**Substitution energy and density of states near the Fermi level of gallium-doped crystals that contain silver**

The table lists the substitution energy and density of states near the Fermi level of 9 gallium-doped crystals that contain silver, calculated with PBEsol in VASP.

```
crystal,crystal structure,defect,substitution energy (eV),DOS within 0.4 eV of the Fermi level (states/eV per atom)
AlAg,Pm,"Ga-doped, cell of 32 atoms",0.09,0.3
InAgSe2,R-3m,"Ga-doped, cell of 28 atoms",0.23,0.4
Ta2Al5Ag,P4/mmm,"Ga-doped, cell of 32 atoms",0.06,0.5
YAgGe,P-62m,"Ga-doped, cell of 27 atoms",0.70,0.2
Al3Ag,Cmmm,"Ga-doped, cell of 32 atoms",0.06,0.3
TiCdAg2O4,P-3m1,"Ga-doped, cell of 32 atoms",2.81,0.6
LiInAg2,Heusler,"Ga-doped, cell of 32 atoms",0.85,0.3
Al4Ag,P-6m2,"Ga-doped, cell of 40 atoms",0.06,0.4
Ag3Au,Cu3Au type,"Ga-doped, cell of 32 atoms",0.04,0.3
```

Among the entries, the highest substitution energy belongs to Ga-doped TiCdAg2O4, at 2.81 eV, and the lowest to Ga-doped Ag3Au, at 0.04 eV. The table reveals no consistent connection between substitution energy and density of states near the Fermi level. The mean substitution energy is 0.07 eV among the 4 crystals that contain aluminium and 0.93 eV among the remainder. Only neutral defects are treated, and their energies are referenced to the pure elements, with which atoms are exchanged.